## Results for crystals that contain phosphorus: shear modulus and isotopically pure lattice thermal conductivity at 300 K

For 11 crystals that contain phosphorus, the shear modulus and isotopically pure lattice thermal conductivity at 300 K were computed at the PBEsol level with VASP. The table gives the results.

| crystal | shear modulus (GPa) | lattice thermal conductivity at 300 K, single isotopes (W/(m K)) |
|---|---|---|
| Al3In2As2P3 (R3m) | 36.80 | 17.9 |
| Al2PN (Pmn2_1) | 51.71 | 28.4 |
| CaAlPO (P6_3mc) | 47.32 | 11.2 |
| In5As3P2 (R3m) | 28.45 | 22.2 |
| Ca3PCl3 (Pm-3m) | 28.81 | 3.8 |
| CaMg2P2 (P-3m1) | 43.51 | 7.7 |
| AlGa2P2N (Imm2) | 59.94 | 28.0 |
| CuSi2P3 (Imm2) | 56.07 | 26.8 |
| AlPS4 (I-4) | 16.39 | 5.9 |
| CdPbP2 (I-42d) | 25.04 | 14.8 |
| Ga3AsP2 (P3m1) | 49.79 | 39.6 |

In most pairs of crystals, the one with the higher isotopically pure lattice thermal conductivity at 300 K also has the higher shear modulus. Compare In5As3P2 and CaAlPO: the isotopically pure lattice thermal conductivity at 300 K is 22.2 W/(m K) for In5As3P2 and 11.2 W/(m K) for CaAlPO, while the shear modulus is 28.45 GPa and 47.32 GPa. Against the tendency, the shear modulus of In5As3P2 is lower. CdPbP2 and Ca3PCl3 do not follow the tendency either. CdPbP2 reaches the higher isotopically pure lattice thermal conductivity at 300 K of the two (14.8 W/(m K) against 3.8 W/(m K)), yet its shear modulus (25.04 GPa) is lower than that of Ca3PCl3 (28.81 GPa).